Here you will find calculated values of the formation energy and volume per atom for 16 crystals of space group I4/mcm. The calculations were done with r2SCAN in VASP. Unlike the other columns, the mean atomic mass was not calculated but taken from the formula of each crystal.

| crystal | formation energy (eV/atom) | volume per atom (Å³) | mean atomic mass (u) |
|---|---|---|---|
| KBrF4 | -1.7917 | 17.379 | 32 |
| Al2Ni | -0.4785 | 13.552 | 38 |
| Al2Cu | -0.1602 | 14.376 | 39 |
| CaSnO3 | -2.4675 | 12.604 | 41 |
| Ti2Ni | -0.2652 | 14.712 | 51 |
| AlGaSe2 | -0.6795 | 23.806 | 64 |
| BaPbO3 | -1.9542 | 15.820 | 79 |
| Zr2Fe | 0.0271 | 18.554 | 79 |
| Zr2Ga | -0.5393 | 20.353 | 84 |
| KSn2Br5 | -1.2537 | 32.435 | 85 |
| ZnPbSe2 | -0.6001 | 23.648 | 108 |
| In2Ag | -0.0446 | 22.490 | 113 |
| InAuSe2 | -0.0651 | 23.494 | 117 |
| W2Si | -0.1363 | 14.434 | 132 |
| TlAgI2 | -0.6523 | 34.361 | 142 |
| WBi2 | 0.7077 | 23.949 | 201 |

The mean atomic mass and the volume per atom tend to go together in this table: a higher mean atomic mass usually comes with a larger volume per atom. Compare W2Si with AlGaSe2. Although W2Si has the higher mean atomic mass (132 u, against 64 u for AlGaSe2), its volume per atom of 14.434 Å³ is smaller than the 23.806 Å³ of AlGaSe2. Zr2Ga and KSn2Br5 are a useful pair to compare. Their mean atomic mass is nearly equal, 84 u and 85 u, while the volume per atom differs clearly, 20.353 Å³ and 32.435 Å³.